This section reports calculated heat capacity at 300 K, density, elastic constant C44 and shear modulus for 8 crystals that contain arsenic. All values come from PET-OMAD-S calculations carried out in UPET.

```
crystal   structure  isobaric heat capacity at 300 K (J/(K·mol of atoms))  density (g/cm³)  C44 (GPa)  shear modulus (GPa)
B3AsN2        I-4m2                                                  12.9            4.623      241.0               209.64
Ga3InAs4      P-43m                                                  23.6            5.380       43.1                32.52
SrAs2O6       P-31m                                                  18.0            4.838       43.8                57.54
CaBe2As2      P-3m1                                                  21.7            3.999       37.0                47.44
NbAs         I4_1md                                                  23.3            8.097       76.4                74.95
Al3InAs4      P-43m                                                  22.7            4.265       42.5                31.93
AlIn4As5      I-4m2                                                  23.6            5.275       34.7                25.93
GaBAs2          R3m                                                  21.3            5.324       48.2                53.45
```

The highest shear modulus in the table belongs to B3AsN2 (209.64 GPa). The lowest shear modulus belongs to AlIn4As5 (25.93 GPa). On balance, a higher elastic constant C44 goes with a higher shear modulus in this set. Ga3InAs4 and CaBe2As2 illustrate an exception: the elastic constant C44 of Ga3InAs4 (43.1 GPa) is higher than that of CaBe2As2 (37.0 GPa), but the shear modulus of Ga3InAs4 (32.52 GPa) is lower than that of CaBe2As2 (47.44 GPa). Splitting the table, the 3 entries that contain indium average 30.13 GPa in shear modulus, compared with 88.60 GPa for the others.